### Crystals of space group P3m1 that contain sulfur compared by lattice parameter a and band gap

For 13 crystals of space group P3m1 that contain sulfur, the lattice parameter a and band gap given here were calculated with PBE+rVV10L, using VASP. The mean atomic mass in the table is not a result of the calculations but follows directly from the chemical formula.

| crystal | a (Å) | band gap (eV) | mean atomic mass (u) |
|---|---|---|---|
| Re2SeS3 | 3.179 | 0.00 | 91.3 |
| Ti2SeS3 | 3.368 | 0.00 | 45.1 |
| HfTeS | 3.770 | 0.00 | 112.7 |
| Bi2SbS3 | 4.086 | 0.00 | 106.0 |
| WTeS | 3.314 | 0.00 | 114.5 |
| TiTeS | 3.557 | 0.00 | 69.2 |
| Mo2TeSeS2 | 3.290 | 0.44 | 77.1 |
| WMoTe2S2 | 3.345 | 0.52 | 99.9 |
| WMoTe2SeS | 3.381 | 0.56 | 107.7 |
| Be2CdHgS4 | 3.759 | 0.81 | 57.4 |
| PtSnS4 | 3.620 | 0.85 | 73.7 |
| Mo2SeS3 | 3.201 | 0.86 | 61.2 |
| W2SeS3 | 3.201 | 1.01 | 90.5 |

No consistent relation between the lattice parameter a and the band gap can be seen in these data. At the upper end of the lattice parameter a values stands Bi2SbS3, with 4.086 Å. At the lower end stands Re2SeS3, with 3.179 Å. The lattice parameter a hardly distinguishes Ti2SeS3 (3.368 Å) from WMoTe2SeS (3.381 Å), whereas the band gap does, being 0.00 eV for the former and 0.56 eV for the latter.